This table contains 9 films that contain magnesium together with their minimum direct gap, ionisation energy and electron affinity, each calculated with LDA as implemented in SIESTA. The structures used in these calculations had previously been relaxed with PBE.

| crystal | crystal structure | film | minimum direct gap (eV) | ionisation energy (eV) | electron affinity (eV) |
|---|---|---|---|---|---|
| MgO(11-20) | P6_3/mmc | 7.0 Å | 3.102 | 5.5 | 2.4 |
| Mg3ZnO4(100) | I4/mmm | 6.4 Å | 2.979 | 5.1 | 2.6 |
| MgCdTe2(11-20) | P3m1 | 4.6 Å | 2.694 | 5.9 | 3.2 |
| MgSiN2(110) | I-42d | 8.2 Å | 2.635 | 5.5 | 3.0 |
| MgCd2Te3(11-20) | P3m1 | 9.3 Å | 1.688 | 5.7 | 4.0 |
| MgCd3HgTe5(100) | Imm2 | 9.4 Å | 1.303 | 5.4 | 4.1 |
| MgGeN2(100) | Pna2_1 | 11.1 Å | 1.301 | 4.9 | 3.7 |
| Mg3PN(100) | Pnma | 11.8 Å | 1.276 | 3.3 | 2.0 |
| MgZnO2(11-20) | R-3m | 7.6 Å | 0.863 | 4.8 | 4.0 |

MgCdTe2(11-20) has the highest ionisation energy of all entries, 5.9 eV, while Mg3PN(100) has the lowest ionisation energy, 3.3 eV. A higher ionisation energy is mostly accompanied by a larger minimum direct gap in this table. Compared with Mg3ZnO4(100), MgCd2Te3(11-20) has a higher ionisation energy (5.7 eV against 5.1 eV) and nevertheless a smaller minimum direct gap (1.688 eV against 2.979 eV). MgCdTe2(11-20) and MgO(11-20) also depart from the trend. MgCdTe2(11-20) has the higher ionisation energy (5.9 eV against 5.5 eV) but the smaller minimum direct gap (2.694 eV against 3.102 eV). Grouping the table by whether the crystals contain nitrogen gives a mean ionisation energy of 4.6 eV for those 3 crystals and 5.4 eV for the others.